Computed effective hole mass and band gap across crystals of three elements

For 11 crystals of three elements, effective hole mass and band gap were calculated with SIESTA 5.4.2 at the vdW-DF level, and the results are collected below. Relaxation of the structures had been done with PBE+D3(BJ) before this step.

```json
[
  {"crystal": "InB7N8 (Imm2)", "hole mass (mₑ)": 0.84, "band gap (eV)": 0.398},
  {"crystal": "MoTeSe (Cm)", "hole mass (mₑ)": 1.41, "band gap (eV)": 0.565},
  {"crystal": "AlInO3 (R3m)", "hole mass (mₑ)": 2.57, "band gap (eV)": 0.700},
  {"crystal": "Mo2Se3S (P2_1/m)", "hole mass (mₑ)": 0.90, "band gap (eV)": 0.755},
  {"crystal": "Zr2Hf3S10 (P-3m1)", "hole mass (mₑ)": 0.65, "band gap (eV)": 0.759},
  {"crystal": "SnSeS (Cm)", "hole mass (mₑ)": 0.74, "band gap (eV)": 0.763},
  {"crystal": "ZrHfS4 (P2_1/m)", "hole mass (mₑ)": 0.64, "band gap (eV)": 0.767},
  {"crystal": "WMoSe4 (P-6m2)", "hole mass (mₑ)": 0.87, "band gap (eV)": 0.854},
  {"crystal": "W3MoSe8 (Pmm2)", "hole mass (mₑ)": 0.84, "band gap (eV)": 0.857},
  {"crystal": "Al4PN3 (P-6m2)", "hole mass (mₑ)": 1.49, "band gap (eV)": 1.135},
  {"crystal": "CaB2I8 (P-3m1)", "hole mass (mₑ)": 1.16, "band gap (eV)": 1.312}
]
```

In this table, effective hole mass and band gap show no clear relation to each other. The largest band gap in the table belongs to CaB2I8, at 1.312 eV, and the smallest to InB7N8, at 0.398 eV.